### Crystals of three elements: computed elastic constant C11, formation energy, elastic constant C33 and elastic constant C13

The following elastic constant C11, formation energy, elastic constant C33 and elastic constant C13 of 16 crystals of three elements were calculated with UPET at the PET-OMat-S level.

| crystal | structure | C11 (GPa) | formation energy (eV/atom) | C33 (GPa) | C13 (GPa) |
|---|---|---|---|---|---|
| BaHfS3 | P6_3/mmc | 74.50 | -1.790 | 96.5 | 12.1 |
| La2BiSb | R-3m | 78.56 | -1.149 | 66.6 | 38.0 |
| Hf3TaC4 | R-3m | 486.72 | -0.947 | 465.5 | 138.7 |
| Mg3Te2Se | P-3m1 | 93.26 | -0.931 | 93.8 | 29.2 |
| Nb3CN2 | P-6m2 | 525.73 | -0.870 | 700.2 | 148.9 |
| Al3Ga2Ni5 | P4/mmm | 190.83 | -0.535 | 191.1 | 135.9 |
| Ca2Pb3Sb3 | P-4m2 | 48.88 | -0.368 | 46.9 | 31.5 |
| Ga2CuPt | P4/mmm | 122.56 | -0.286 | 199.0 | 110.0 |
| Ti2Al9W | P4/mmm | 143.78 | -0.228 | 157.9 | 86.1 |
| NbCo2Ru | P4/mmm | 324.07 | -0.132 | 327.1 | 160.2 |
| CuAuSn2 | P3m1 | 93.77 | -0.127 | 128.1 | 53.1 |
| In2Ni3Pd | P-6m2 | 192.75 | -0.112 | 197.0 | 68.8 |
| CdAg2Au | P3m1 | 106.64 | -0.049 | 137.6 | 69.7 |
| InAuSb2 | R3m | 60.45 | 0.026 | 52.1 | 36.0 |
| Si6PbC7 | I-4m2 | 425.77 | 0.065 | 326.8 | 111.2 |
| CoRu2Mo | P-6m2 | 371.59 | 0.124 | 404.1 | 142.1 |

In general, the elastic constant C33 is higher where the elastic constant C11 is higher. The tendency does not hold for Al3Ga2Ni5 and Ga2CuPt. With a higher elastic constant C11 (190.83 GPa against 122.56 GPa), Al3Ga2Ni5 still has a lower elastic constant C33 (191.1 GPa against 199.0 GPa). Among these crystals, the highest elastic constant C11 belongs to Nb3CN2 and the lowest elastic constant C11 to Ca2Pb3Sb3.